Computed density of states near the Fermi level, outward shift of the neighbours and maximum shift of a host atom of point defects in crystals that contain carbon

For 11 point defects in crystals that contain carbon, the density of states near the Fermi level, outward shift of the neighbours and maximum shift of a host atom were computed at the PBEsol level with VASP. The values are given in the table.

| crystal | crystal structure | defect | DOS within 0.4 eV of the Fermi level (states/eV per atom) | mean outward shift of neighbours (Å) | max. shift of a host atom (Å) |
|---|---|---|---|---|---|
| Si4SnC | Imm2 | Si-on-C antisite, cell of 30 atoms | 0.238 | 0.3 | 0.39 |
| NbMoC2 | Pmm2 | Mo vacancy, cell of 31 atoms | 0.503 | 0.2 | 0.19 |
| Hf3TiC4 | Pmmm | Ti vacancy, cell of 31 atoms | 0.251 | 0.1 | 0.16 |
| ZrHf7C4N4 | Fmm2 | C vacancy (site 1 of 2), cell of 31 atoms | 0.251 | 0.1 | 0.09 |
| TiNbC2 | R-3m | Nb vacancy, cell of 27 atoms | 0.282 | 0.1 | 0.06 |
| Zr3Hf3CN5 | P2/m | N vacancy (site 3 of 3), cell of 23 atoms | 0.300 | 0.0 | 0.05 |
| Hf2Ti2CN3 | R3m | Hf-on-Ti antisite (next to 6 N), cell of 32 atoms | 0.314 | 0.0 | 0.04 |
| TaNbC2 | P4/mmm | Ta vacancy, cell of 31 atoms | 0.319 | 0.0 | 0.06 |
| Ta6C2N | P312 | C vacancy (site 1 of 2), cell of 26 atoms | 0.426 | 0.0 | 0.03 |
| Si3Ge2C | I-4m2 | C-on-Si antisite (next to 4 Ge), cell of 30 atoms | 0.137 | -0.3 | 0.28 |
| Si3Sn2C | P3m1 | C-on-Si antisite (next to 1 C), cell of 24 atoms | 0.179 | -0.3 | 0.34 |

The calculations placed the Mo vacancy in NbMoC2 at the top of the range in density of states near the Fermi level, with 0.503 states/eV per atom, and the C-on-Si antisite in Si3Ge2C at the bottom, with 0.137 states/eV per atom. A higher density of states near the Fermi level was, as a rule, accompanied by a smaller maximum shift of a host atom. The tendency did not hold for the Mo vacancy in NbMoC2 compared with the N vacancy in Zr3Hf3CN5: with a higher density of states near the Fermi level (0.503 states/eV per atom against 0.300 states/eV per atom), the Mo vacancy in NbMoC2 had a larger maximum shift of a host atom, 0.19 Å against 0.05 Å. The trend was likewise not followed by the Si-on-C antisite in Si4SnC relative to the C-on-Si antisite in Si3Ge2C. The density of states near the Fermi level was 0.238 states/eV per atom for the Si-on-C antisite in Si4SnC and 0.137 states/eV per atom for the C-on-Si antisite in Si3Ge2C, while the maximum shift of a host atom was 0.39 Å for the Si-on-C antisite in Si4SnC and 0.28 Å for the C-on-Si antisite in Si3Ge2C, so a higher density of states near the Fermi level was paired with a maximum shift of a host atom that was larger. Grouping the crystals showed a mean density of states near the Fermi level of 0.185 states/eV per atom for the 3 that contain silicon, against 0.331 states/eV per atom for all others.